Calculated band gaps for crystals that contain vanadium

The table below gives the band gaps of 7 crystals that contain vanadium, calculated with PBE+U in GPAW 26.7.0. The structures used here had already been relaxed with another method, PBE. Do not confuse the mean atomic mass with the calculated values. It is taken from the formula.

```
crystal  structure  band gap (eV)  mean atomic mass (u)
YVO4        I4_1/a            3.0                    34
BiVO4         Cmmm            0.3                    54
TaVO5           Pm            1.0                    45
VO          I4/mmm            2.1                    33
LuVO4       I4_1/a            2.8                    48
LuYV2O8        I-4            2.9                    41
Li3VO4      Pmn2_1            4.3                    17
```

The largest band gap in the table belongs to Li3VO4, at 4.3 eV, and the smallest to BiVO4, at 0.3 eV. As a rule, the crystals with a higher mean atomic mass have a smaller band gap, though the rule is not strict. LuYV2O8 and VO run against this: LuYV2O8 has the higher mean atomic mass (41 u against 33 u), yet its band gap is larger (2.9 eV against 2.1 eV).